Table contents: maximum atomic spin moment and band gap of 11 crystals of space group Cm that contain oxygen, from PBEsol calculations performed with VASP.

```
crystal    max. spin moment of an atom (μB)  band gap (eV)
Gd2AlGaO6                               6.8           2.68
Sc2FeBiO6                               3.8           1.07
CaMgMn3O8                               2.8           0.82
VMn2PO7                                 4.3           0.48
NbVMn2O7                                4.3           0.41
ZrTi2VO8                                0.9           0.22
Ta2FeBiO8                               4.0           0.15
Mg5CuO6                                 0.6           0.00
NbV2RuO8                                0.7           0.00
Lu2TiNbO7                               0.4           0.00
MgZn2CuO4                               0.6           0.00
```

The data show a general trend of band gap rising with maximum atomic spin moment. For NbVMn2O7 and Sc2FeBiO6 the trend does not hold: NbVMn2O7 has the larger maximum atomic spin moment (4.3 μB, 3.8 μB for Sc2FeBiO6), and its band gap of 0.41 eV is smaller than the 1.07 eV of Sc2FeBiO6. The tendency is also broken by Ta2FeBiO8 relative to CaMgMn3O8: maximum atomic spin moment of 4.0 μB against 2.8 μB, but band gap of 0.15 eV against 0.82 eV, so the band gap of Ta2FeBiO8 is smaller despite its larger maximum atomic spin moment.